### Crystals of the NiAs type: lattice parameter c and minimum direct gap

We report calculated lattice parameter c and minimum direct gap for 6 crystals of the NiAs type. Calculations used r2SCAN in the unnamed code. Unlike the other columns, the mean atomic mass follows from the chemical formula rather than from calculation.

\begin{tabular}{lrrr}
\hline
crystal & c (Å) & mean atomic mass (u) & minimum direct gap (eV) \\
\hline
CdSe & 6.66 & 95.69 & 0.577 \\
BeSe & 5.55 & 43.99 & 3.005 \\
MgSe & 6.42 & 51.64 & 3.255 \\
CaTe & 7.64 & 83.84 & 2.374 \\
ZnS & 5.88 & 48.72 & 2.384 \\
MnTe & 6.62 & 91.27 & 1.339 \\
\hline
\end{tabular}

In most cases the mean atomic mass is lower where the minimum direct gap is larger. For MgSe and BeSe the trend does not hold: MgSe has the larger minimum direct gap (3.255 eV, 3.005 eV for BeSe), and its mean atomic mass of 51.64 u is higher than the 43.99 u of BeSe. For CaTe and ZnS, minimum direct gap agrees closely (2.374 eV against 2.384 eV), but mean atomic mass does not (83.84 u against 48.72 u). Among the listed crystals, minimum direct gap is largest for MgSe (3.255 eV) and smallest for CdSe (0.577 eV).